The table below lists the distance to the site's neighbours and change in volume per atom of 18 point defects in crystals that contain iron, all calculated with MACE-MPA-0 in MACE.

| crystal | crystal structure | defect | mean distance to neighbours (Å) | change in volume (%) |
|---|---|---|---|---|
| Al2Fe3Mo3C2 | P-4m2 | 16.7% Cr | 1.8713 | −2.396 |
| FeNiPdPt | Pmmm | 12.5% Co | 2.6301 | −1.028 |
| LiZnFe2As2 | P4mm | Cu-doped, cell of 24 atoms | 2.6934 | −0.616 |
| Fe5SiB2 | I4/mcm | 5% Mn | 2.1870 | −0.102 |
| FeCo2Ge | Heusler | Mn-doped, cell of 32 atoms | 2.4922 | 0.226 |
| Fe2Ni3Pt3 | P4mm | 8.33% Cu | 2.6360 | 0.235 |
| FePt | P4/mmm | 6.25% Au, +1.6% biaxial strain in the (001) plane | 2.7494 | 0.695 |
| Fe6Co5Ni | Pmmm | 10% Zn | 2.5267 | 0.899 |
| Fe5CoRh4 | P4/m | 6.67% Pt | 2.6933 | 0.934 |
| LaFe4P12 | Im-3 | Se-doped, cell of 34 atoms | 2.3874 | 0.966 |
| NbFeSb | half-Heusler | Zr-doped, cell of 24 atoms | 2.6120 | 1.158 |
| AlFeCu3Pd3 | P-4m2 | 16.7% Ga | 2.6647 | 1.194 |
| Fe3CoNi2 | P4/mmm | 16.7% Ru, +1% biaxial strain in the (001) plane | 2.5730 | 1.563 |
| FeAl2O4 | spinel | Ag-doped, cell of 28 atoms | 2.1502 | 1.943 |
| KFeS2 | C2/c | Sb-doped, cell of 32 atoms | 2.4423 | 2.343 |
| FeCo | CsCl type | 25% Ru | 2.5024 | 3.448 |
| Fe3Co2Ni7 | Pmm2 | 14.3% Pt | 2.5943 | 4.236 |
| Fe3CoNi8 | Pmmm | 12.5% Au | 2.6195 | 5.672 |

The change in volume per atom does not follow the distance to the site's neighbours in any evident way here. Across the table, the distance to the site's neighbours ranges from 1.8713 Å for Al2Fe3Mo3C2 with 16.7% Cr to 2.7494 Å for FePt with 6.25% Au. Taken as a group, the 3 crystals that contain aluminium average 2.2287 Å in distance to the site's neighbours, against 2.5559 Å for all other entries. Although the distance to the site's neighbours is almost identical for Zr-doped NbFeSb (2.6120 Å) and Fe3CoNi8 with 12.5% Au (2.6195 Å), the change in volume per atom is 1.158 % for the former and 5.672 % for the latter.